The following table holds calculated values of the density, mean nearest-neighbour distance and formation energy for 10 crystals of space group P3m1 that contain oxygen. The calculations were done with optB88-vdW in SIESTA.

\begin{tabular}{lrrr}
\hline
crystal & density (g/cm³) & mean nearest-neighbour distance (Å) & formation energy (eV/atom) \\
\hline
LiAlO2 & 2.652 & 1.80 & -2.814 \\
MgZnO2 & 4.145 & 1.99 & -2.356 \\
Ga2CO & 5.347 & 2.00 & -0.560 \\
TiPbCO & 6.979 & 2.07 & -0.674 \\
MgGe2SnO5 & 4.532 & 2.08 & -1.539 \\
CdGe2SnO5 & 5.662 & 2.15 & -1.139 \\
Ta2SeO3 & 9.267 & 2.19 & -2.008 \\
LuYO3 & 7.762 & 2.25 & -3.893 \\
SnPbCO & 7.307 & 2.26 & 0.006 \\
LaYO3 & 6.027 & 2.33 & -3.840 \\
\hline
\end{tabular}

Of all crystals listed, LaYO3 has the largest mean nearest-neighbour distance, at 2.33 Å, and LiAlO2 the smallest, at 1.80 Å. The mean nearest-neighbour distance and the density broadly rise together: the crystals with a larger mean nearest-neighbour distance mostly have a higher density. Against this tendency, LaYO3 has a larger mean nearest-neighbour distance than Ta2SeO3 (2.33 Å against 2.19 Å) and still a lower density (6.027 g/cm³ against 9.267 g/cm³).